**Mean nearest-neighbour distance and surface energy of films with (11-20) faces from calculation**

For 11 films with (11-20) faces, the mean nearest-neighbour distance and surface energy given in the table were obtained from r2SCAN calculations performed with VASP 6.6.1.

| crystal | crystal structure | film | mean nearest-neighbour distance (Å) | surface energy (J/m²) |
|---|---|---|---|---|
| ZnHg4Te5(11-20) | R3m | 4.5 Å | 2.710 | 0.13 |
| CdPbSeS(11-20) | R3m | 4.0 Å | 2.594 | 0.17 |
| SnPb4Te5(11-20) | R-3m | 4.5 Å | 3.016 | 0.21 |
| CdTe(11-20) | wurtzite | 6.9 Å | 2.787 | 0.25 |
| CdHgS2(11-20) | R3m | 4.1 Å | 2.466 | 0.29 |
| MgTe(11-20) | wurtzite | 9.2 Å | 2.740 | 0.35 |
| InP(11-20) | wurtzite | 4.1 Å | 2.483 | 0.55 |
| Al2GaIn2P5(11-20) | R3m | 4.0 Å | 2.329 | 0.66 |
| ScAlO3(11-20) | R3c | 10.1 Å | 1.896 | 1.71 |
| GaAlN2(11-20) | P3m1 | 6.3 Å | 1.842 | 2.20 |
| PtRu(11-20) | WC type | 6.8 Å | 2.585 | 2.47 |

Of all entries, SnPb4Te5(11-20) shows the largest mean nearest-neighbour distance, 3.016 Å, and GaAlN2(11-20) the smallest, 1.842 Å. The mean nearest-neighbour distance tends to decrease as the surface energy increases, so that crystals whose surface energy is higher mostly show a smaller mean nearest-neighbour distance. For PtRu(11-20) and Al2GaIn2P5(11-20) the tendency does not hold. With 2.47 J/m², the surface energy of PtRu(11-20) is higher than the 0.66 J/m² of Al2GaIn2P5(11-20), yet its mean nearest-neighbour distance, 2.585 Å, is larger than 2.329 Å.